Mean nearest-neighbour distance, longitudinal speed of sound and transverse speed of sound of crystals of space group P3m1

The mean nearest-neighbour distance, longitudinal speed of sound and transverse speed of sound below were calculated for 7 crystals of space group P3m1 with PET-MAD-S 1.6, using UPET.

| crystal | mean nearest-neighbour distance (Å) | longitudinal speed of sound (km/s) | transverse speed of sound (km/s) |
|---|---|---|---|
| Zr3HfRe8 | 2.7445 | 3.53 | 1.4 |
| ZnCdHgS3 | 2.4397 | 3.91 | 1.8 |
| Al2GaSbAs2 | 2.4926 | 4.93 | 2.8 |
| GaIn2N3 | 2.0480 | 5.97 | 3.1 |
| VWCN | 2.0901 | 6.36 | 3.3 |
| ScAl2InN4 | 1.9617 | 7.86 | 4.1 |
| YScAlN3 | 2.2168 | 8.42 | 4.9 |

The mean nearest-neighbour distance ranges from 1.9617 Å for ScAl2InN4 to 2.7445 Å for Zr3HfRe8. On the whole, the transverse speed of sound is lower where the mean nearest-neighbour distance is larger. One exception is YScAlN3 compared with GaIn2N3: a larger mean nearest-neighbour distance (2.2168 Å against 2.0480 Å), but a higher transverse speed of sound (4.9 km/s against 3.1 km/s).